Outward shift of the neighbours and maximum shift of a host atom for a set of point defects in crystals that contain selenium

Calculated values of outward shift of the neighbours and maximum shift of a host atom are reported here for 13 point defects in crystals that contain selenium. All calculations used MACE-MPA-0+D3(BJ) as implemented in MACE.

```
crystal      crystal structure                                             defect  mean outward shift of neighbours (Å)  max. shift of a host atom (Å)
W4Se7S                    P3m1         Se vacancy (site 2 of 7), cell of 35 atoms                                 0.023                           0.04
Ga4TeSe3                  P3m1                Se-on-Te antisite, cell of 32 atoms                                −0.065                           0.06
Hf3Se2S4                 P-3m1          S vacancy (site 2 of 2), cell of 35 atoms                                 0.113                           0.12
W2Mo2Se7S                 P3m1        Mo vacancy (next to 6 Se), cell of 35 atoms                                −0.166                           0.18
GaSe                     P-6m2         Se vacancy (site 1 of 2), cell of 31 atoms                                −0.274                           0.28
Cd4Hg2Se3S3                 Cm         Cd vacancy (site 4 of 4), cell of 23 atoms                                −0.250                           0.33
Al2SeS                   P-6m2                       Se vacancy, cell of 31 atoms                                −0.331                           0.34
Al6Se5S                     Cm         Se vacancy (site 1 of 5), cell of 35 atoms                                −0.390                           0.45
Ga3InSe3S                 P3m1         Se vacancy (site 3 of 3), cell of 31 atoms                                 0.454                           0.47
ZnH4SeN2                  P2_1                 N-on-Se antisite, cell of 32 atoms                                −0.228                           0.49
Sn4Se3S5                  P3m1  Sn-on-Se antisite (site 3 of 3), cell of 36 atoms                                −0.001                           0.58
ZnCd3Te2Se2               Cmm2                Te-on-Zn antisite, cell of 32 atoms                                 0.239                           0.69
CdSe                  wurtzite                       Se vacancy, cell of 35 atoms                                −0.619                           0.72
```

Outward shift of the neighbours and maximum shift of a host atom show no consistent connection in these data.